We calculated the defect formation energy, outward shift of the neighbours and maximum gap near the Fermi level of 9 point defects in crystals that contain lead with PBEsol in Quantum ESPRESSO 7.5 and list the results below.

```json
[
  {"crystal": "Sr2PbO4", "crystal structure": "Pbam", "defect": "Sr vacancy, cell of 27 atoms", "defect formation energy (eV)": 8.74, "mean outward shift of neighbours (Å)": 0.19, "max. gap near the Fermi level (eV)": 1.46},
  {"crystal": "ZrTiPb2O6", "crystal structure": "P4mm", "defect": "O vacancy (next to 1 Ti), cell of 29 atoms", "defect formation energy (eV)": 5.08, "mean outward shift of neighbours (Å)": 0.22, "max. gap near the Fermi level (eV)": 1.74},
  {"crystal": "BaZr2PbO6", "crystal structure": "Amm2", "defect": "O vacancy (3-fold site), cell of 29 atoms", "defect formation energy (eV)": 5.07, "mean outward shift of neighbours (Å)": 0.00, "max. gap near the Fermi level (eV)": 1.46},
  {"crystal": "WMoPb2O8", "crystal structure": "I-4", "defect": "O vacancy (next to 1 W), cell of 23 atoms", "defect formation energy (eV)": 4.99, "mean outward shift of neighbours (Å)": -0.17, "max. gap near the Fermi level (eV)": 1.57},
  {"crystal": "PbTiO3", "crystal structure": "P4mm", "defect": "Pb vacancy, cell of 29 atoms", "defect formation energy (eV)": 4.11, "mean outward shift of neighbours (Å)": 0.21, "max. gap near the Fermi level (eV)": 0.98},
  {"crystal": "Pb5Se2S3", "crystal structure": "R-3m", "defect": "Pb vacancy (site 2 of 3), cell of 29 atoms", "defect formation energy (eV)": 2.21, "mean outward shift of neighbours (Å)": 0.09, "max. gap near the Fermi level (eV)": 0.43},
  {"crystal": "Pb3SeS2", "crystal structure": "I4/mmm", "defect": "S vacancy, cell of 29 atoms", "defect formation energy (eV)": 2.20, "mean outward shift of neighbours (Å)": -0.08, "max. gap near the Fermi level (eV)": 0.23},
  {"crystal": "Pb3TeSe2", "crystal structure": "P2/m", "defect": "Se vacancy (site 3 of 3), cell of 23 atoms", "defect formation energy (eV)": 2.09, "mean outward shift of neighbours (Å)": -0.11, "max. gap near the Fermi level (eV)": 0.26},
  {"crystal": "Cs2PbO3", "crystal structure": "Cmcm", "defect": "O vacancy (3-fold site), cell of 35 atoms", "defect formation energy (eV)": 1.23, "mean outward shift of neighbours (Å)": -0.22, "max. gap near the Fermi level (eV)": 1.45}
]
```

Crystals with a larger maximum gap near the Fermi level tend to have a higher defect formation energy as well. The O vacancy in Cs2PbO3 is an exception: its maximum gap near the Fermi level is larger than that of the Pb vacancy in Pb5Se2S3 (1.45 eV against 0.43 eV), yet its defect formation energy is lower (1.23 eV against 2.21 eV). Each defect is neutral, and its energy counts atoms as exchanged with the pure elements.